### C-axis Drude plasma energy and formation energy for a set of crystals that contain manganese

We calculate the c-axis Drude plasma energy and formation energy of 7 crystals that contain manganese with PBEsol, using VASP, and collect the values in the table below.

| crystal | structure | c-axis Drude plasma energy (eV) | formation energy (eV/atom) |
|---|---|---|---|
| Mn2NiPd | I4/mmm | 6.851 | 0.028 |
| MnFe2Co | P3m1 | 5.655 | -0.015 |
| MnCo3 | P4/mmm | 4.027 | 0.093 |
| MnFe3 | P4/mmm | 5.075 | 0.042 |
| MnFeNiPd | P3m1 | 3.753 | 0.068 |
| MnCoNiPd | P4mm | 4.896 | 0.065 |
| MnFeCoNi | P3m1 | 4.383 | 0.004 |

Mn2NiPd has the highest c-axis Drude plasma energy in the table, 6.851 eV, and MnFeNiPd has the lowest, 3.753 eV. In most cases, a crystal with a higher formation energy has a lower c-axis Drude plasma energy. An exception is MnFe3: its formation energy of 0.042 eV/atom is higher than that of MnFeCoNi (0.004 eV/atom), while its c-axis Drude plasma energy of 5.075 eV is higher than that of MnFeCoNi (4.383 eV). These results say nothing about whether each crystal can actually be synthesised. Some exist only as computed structures.